Table of electron affinity, minimum direct gap and ionisation energy for films that contain magnesium

The electron affinity, minimum direct gap and ionisation energy in this table come from PBE calculations in SIESTA and cover 10 films that contain magnesium. Before these calculations, the structures had been relaxed with PBEsol.

| crystal | crystal structure | film | electron affinity (eV) | minimum direct gap (eV) | ionisation energy (eV) |
|---|---|---|---|---|---|
| Mg4GaBi(11-20) | R-3m | 4.7 Å | 3.0 | 0.375 | 3.34 |
| CaMg2Sb2(0001) | P-3m1 | 22.4 Å | 2.4 | 1.704 | 3.58 |
| Mg2ZnCdO4(110) | P4mm | 11.0 Å | 3.3 | 1.893 | 4.49 |
| MgZnHgTe3(100) | Imm2 | 11.2 Å | 3.6 | 1.501 | 5.13 |
| MgCuO2(100) | Pmn2_1 | 6.6 Å | 5.1 | 0.584 | 5.59 |
| MgTi2SnO6(0001) | – | 9 Å, Sn at the surface | 2.8 | 3.079 | 5.64 |
| MgScGaO4(11-20) | R3m | 6.6 Å | 2.4 | 3.344 | 5.71 |
| MgTe(10-10) | wurtzite | 4.0 Å | 2.6 | 3.160 | 5.74 |
| MgTi2GeO6(0001) | – | 9 Å, Ge at the surface | 3.6 | 2.697 | 6.09 |
| MgZn2CdS4(11-20) | P3m1 | 5.9 Å | 3.3 | 2.949 | 6.21 |

On the whole, minimum direct gap rises with ionisation energy in this table, with some exceptions. One exception is MgZn2CdS4(11-20): its ionisation energy is higher than that of MgScGaO4(11-20) (6.21 eV against 5.71 eV), yet its minimum direct gap is smaller (2.949 eV against 3.344 eV). A further case is MgCuO2(100) compared with CaMg2Sb2(0001). Its ionisation energy is higher (5.59 eV versus 3.58 eV), and still the minimum direct gap comes out smaller for MgCuO2(100), at 0.584 eV against 1.704 eV for CaMg2Sb2(0001). Of all entries, MgZn2CdS4(11-20) has the highest ionisation energy, at 6.21 eV, and Mg4GaBi(11-20) has the lowest, at 3.34 eV.